The reflectance at 589 nm and extinction coefficient at 589 nm of 6 crystals of three elements are given in the table. All of them were obtained from calculations with MGGAC in VASP. Before these calculations, the structures were relaxed with HSE06, which is a different method from the one used for the values here.

| crystal | reflectance at 589 nm (%) | extinction coefficient at 589 nm |
|---|---|---|
| ZnSnP2 (I-42d) | 29 | 0.08 |
| B2AsP (P-4m2) | 25 | 0.01 |
| Li3NbO4 (I-43m) | 12 | 0.00 |
| Li3TaO4 (I-43m) | 10 | 0.00 |
| Li3BiO4 (I-43m) | 13 | 0.00 |
| Si5SnN8 (Pm) | 11 | 0.00 |

ZnSnP2 has the highest reflectance at 589 nm in the table, at 29 %. The lowest reflectance at 589 nm belongs to Li3TaO4, at 10 %. On the whole, the reflectance at 589 nm goes up with the extinction coefficient at 589 nm: where the extinction coefficient at 589 nm is higher, the reflectance at 589 nm is mostly higher too. Among the 3 crystals that contain oxygen, the reflectance at 589 nm averages 12 %, while the other crystals average 22 %.